# Maximum shift of a host atom and maximum gap near the Fermi level across a set of point defects in crystals that contain oxygen

I ran optB88-vdW calculations in SIESTA for 7 point defects in crystals that contain oxygen, and the table gives the resulting maximum shift of a host atom and maximum gap near the Fermi level.

\begin{tabular}{lrrrr}
\hline
crystal & crystal structure & defect & max. shift of a host atom (Å) & max. gap near the Fermi level (eV) \\
\hline
ScTaPb2O6 & Amm2 & Ta-on-Pb antisite, cell of 30 atoms & 0.743 & 1.458 \\
SiPb6O8 & P6\_3mc & Si-on-Pb antisite (site 1 of 2), cell of 30 atoms & 0.515 & 1.342 \\
Na2CaOF2 & P4/mmm & Na vacancy, cell of 23 atoms & 0.202 & 2.677 \\
CaCl2O4 & – & Ca vacancy, sheet, cell of 27 atoms & 0.332 & 2.302 \\
Si3SnO8 & Cmmm & Si vacancy (site 1 of 2), cell of 23 atoms & 0.253 & 2.497 \\
NbAlO4 & P2\_12\_12 & O vacancy (next to 1 Al and 2 Nb), cell of 23 atoms & 0.428 & 1.995 \\
Au2O & Pn-3m & O vacancy, cell of 23 atoms & 0.343 & 0.664 \\
\hline
\end{tabular}

Of all the crystals in the table, the Na vacancy in Na2CaOF2 came out with the largest maximum gap near the Fermi level, 2.677 eV, while the O vacancy in Au2O came out with the smallest maximum gap near the Fermi level, 0.664 eV. There was a general tendency for a larger maximum shift of a host atom to go with a smaller maximum gap near the Fermi level. The Ta-on-Pb antisite in ScTaPb2O6 and the O vacancy in Au2O did not fit this. The maximum shift of a host atom of the Ta-on-Pb antisite in ScTaPb2O6 was larger (0.743 Å against 0.343 Å), but its maximum gap near the Fermi level was larger, 1.458 eV against 0.664 eV.